# Table of ionisation energy, electron affinity and band gap for films with (100) faces that contain oxygen

The following table reports calculated ionisation energy, electron affinity and band gap for 11 films with (100) faces that contain oxygen. The calculations were made with PBE+D3, and CP2K 2026.2 was used throughout. Structural relaxation preceded these calculations and was carried out with PBE.

```
crystal	crystal structure	film	ionisation energy (eV)	electron affinity (eV)	band gap (eV)
SnO2(100)	I4/m	10.8 Å	7.55	6.94	0.618
SnCO4(100)	I-4	4.8 Å	7.81	5.96	1.848
GeO2(100)	Pbcn	4.4 Å	7.99	5.94	2.048
SnSiO4(100)	P-42_1m	6.8 Å	7.77	5.85	1.912
InHO2(100)	Pmn2_1	10.0 Å	6.49	4.98	1.509
Mg3Zn2O5(100)	C2/m	8.7 Å	4.24	4.10	0.000
MgSnO2(100)	P4/nmm	9.3 Å	4.93	3.86	1.069
CuBiSeO(100)	P4/nmm	7.9 Å	4.34	3.86	0.486
Na2BiSbO4(100)	C2	8.8 Å	5.53	3.75	1.788
Mg5CdO6(100)	C2/m	9.2 Å	4.55	3.60	0.955
MgZnO2(100)	Pmn2_1	5.0 Å	5.76	3.60	2.166
```

Taken as a whole, the table shows a higher ionisation energy for crystals whose band gap is larger. The tendency does not hold for Na2BiSbO4(100) and SnO2(100). With a band gap of 1.788 eV, Na2BiSbO4(100) lies above SnO2(100) at 0.618 eV, yet the ionisation energy of Na2BiSbO4(100) is lower, with 5.53 eV against 7.55 eV.